### Shear modulus and elastic constant C33 across crystals of two elements

This table brings together 10 crystals of two elements and reports their shear modulus and elastic constant C33, which we compute with PBE+D3(BJ) in VASP 6.6.1.

```json
[
  {"crystal": "MnCl2", "structure": "P4_2/nmc", "shear modulus (GPa)": 5.3, "C33 (GPa)": 17},
  {"crystal": "InTe", "structure": "P-6m2", "shear modulus (GPa)": 13.5, "C33 (GPa)": 33},
  {"crystal": "VBr2", "structure": "CdI2 type", "shear modulus (GPa)": 13.8, "C33 (GPa)": 26},
  {"crystal": "VCl2", "structure": "CdI2 type", "shear modulus (GPa)": 15.5, "C33 (GPa)": 28},
  {"crystal": "HfTe2", "structure": "P6_3mc", "shear modulus (GPa)": 19.8, "C33 (GPa)": 48},
  {"crystal": "CuO", "structure": "P4_2/mmc", "shear modulus (GPa)": 21.6, "C33 (GPa)": 353},
  {"crystal": "InBi", "structure": "P4/nmm", "shear modulus (GPa)": 22.1, "C33 (GPa)": 48},
  {"crystal": "TiS2", "structure": "P6_3mc", "shear modulus (GPa)": 25.4, "C33 (GPa)": 49},
  {"crystal": "SbTe", "structure": "P-3m1", "shear modulus (GPa)": 28.9, "C33 (GPa)": 60},
  {"crystal": "AlP", "structure": "R-3m", "shear modulus (GPa)": 43.5, "C33 (GPa)": 183}
]
```

At the top of the range in shear modulus stands AlP with 43.5 GPa. At the bottom stands MnCl2 with 5.3 GPa. The shear modulus and the elastic constant C33 mostly rise together in this table. One exception involves TiS2 and CuO. Although TiS2 has the higher shear modulus, with 25.4 GPa against 21.6 GPa, its elastic constant C33 of 49 GPa is lower than that of CuO, 353 GPa.